Calculated mean nearest-neighbour distance and density for crystals of two elements

The table below lists the mean nearest-neighbour distance and density of 11 crystals of two elements, calculated with PBE+D3(BJ)+SOC in SIESTA.

| crystal | mean nearest-neighbour distance (Å) | density (g/cm³) |
|---|---|---|
| BeSe (zinc blende) | 2.2264 | 4.30 |
| BeTe (zinc blende) | 2.4301 | 5.13 |
| GaN (zinc blende) | 1.9626 | 5.97 |
| BaF2 (fluorite) | 2.6702 | 4.97 |
| InAs (zinc blende) | 2.6638 | 5.41 |
| MgI2 (CdI2 type) | 2.9290 | 4.58 |
| AlN (zinc blende) | 1.8963 | 3.24 |
| InN (zinc blende) | 2.1872 | 6.64 |
| CsI (rock salt) | 3.8476 | 3.79 |
| CaF2 (fluorite) | 2.3658 | 3.18 |
| SrF2 (fluorite) | 2.5082 | 4.29 |

Of all entries, InN has the highest density (6.64 g/cm³) and CaF2 the lowest (3.18 g/cm³). Within this set, the density does not follow the mean nearest-neighbour distance in any clear way. The series AlN 3.24 g/cm³, GaN 5.97 g/cm³, InN 6.64 g/cm³ varies only one element down a group of the periodic table. The density rises at every step.